## Crystals of the Cu3Au type compared by mean nearest-neighbour distance and Young's modulus

The table lists mean nearest-neighbour distance and Young's modulus for 15 crystals of the Cu3Au type, calculated with AM05 in VASP.

| crystal | mean nearest-neighbour distance (Å) | Young's modulus (GPa) |
|---|---|---|
| ScGa3 | 2.862 | 118.6 |
| MnNi3 | 2.475 | 274.2 |
| Mg3Sc | 3.173 | 45.4 |
| FeNi3 | 2.463 | 281.8 |
| CoPt3 | 2.700 | 288.1 |
| NiAu3 | 2.787 | 93.9 |
| GaIr3 | 2.707 | 270.9 |
| Ni3Pt | 2.541 | 274.5 |
| NiPt3 | 2.697 | 274.9 |
| MnPt3 | 2.732 | 291.4 |
| InIr3 | 2.779 | 264.9 |
| ScPt3 | 2.790 | 286.1 |
| ScIn3 | 3.152 | 74.0 |
| Co3Pt | 2.544 | 303.8 |
| Au3Pd | 2.842 | 95.6 |

No crystal in the table exceeds Mg3Sc in mean nearest-neighbour distance (3.173 Å), and none falls below FeNi3 (2.463 Å). Crystals with a larger mean nearest-neighbour distance tend to have a lower Young's modulus. Not every pair fits. Although the mean nearest-neighbour distance of MnPt3 is larger than that of MnNi3 (2.732 Å, 2.475 Å), its Young's modulus, 291.4 GPa, is higher than the 274.2 GPa of MnNi3. Compared with GaIr3, ScPt3 too combines a larger mean nearest-neighbour distance (2.790 Å against 2.707 Å) with a higher Young's modulus (286.1 GPa against 270.9 GPa).